Crystals of space group Pmmm: mean nearest-neighbour distance and density

The table lists the mean nearest-neighbour distance and density of 15 crystals of space group Pmmm, calculated with PBEsol in ABINIT. Unlike the other columns, the mean atomic mass is fixed by the formula alone.

| crystal | mean nearest-neighbour distance (Å) | mean atomic mass (u) | density (g/cm³) |
|---|---|---|---|
| Ti3NbN4 | 2.1032 | 37 | 6.309 |
| HfTiO4 | 1.9928 | 48 | 7.067 |
| LiYAgP2 | 2.4990 | 53 | 5.283 |
| ZrTi3N4 | 2.1155 | 36 | 6.041 |
| TaW2Mo | 2.7449 | 161 | 16.700 |
| ZrHf2TiO8 | 2.0290 | 52 | 7.231 |
| TaNbW2 | 2.7732 | 160 | 16.153 |
| KPbIBrCl | 3.1396 | 98 | 3.938 |
| BaSrHfPbO6 | 2.2374 | 71 | 8.002 |
| HfTi3N4 | 2.1149 | 47 | 7.930 |
| RbPbIBrCl | 3.1465 | 107 | 4.289 |
| BaZrHfPbO6 | 2.2388 | 71 | 8.280 |
| TlPbI2Br | 3.2205 | 149 | 6.052 |
| Hf3TiC4 | 2.2499 | 79 | 11.190 |
| LiYZnP2 | 2.5375 | 45 | 4.592 |

Of all entries, TlPbI2Br has the largest mean nearest-neighbour distance (3.2205 Å) and HfTiO4 the smallest mean nearest-neighbour distance (1.9928 Å). The mean nearest-neighbour distance and the mean atomic mass tend to rise together: a larger mean nearest-neighbour distance usually comes with a higher mean atomic mass. ZrTi3N4 and HfTiO4 run counter to this tendency. The mean nearest-neighbour distance of ZrTi3N4 (2.1155 Å) exceeds that of HfTiO4 (1.9928 Å), whereas the mean atomic mass of ZrTi3N4 (36 u) is lower than that of HfTiO4 (48 u).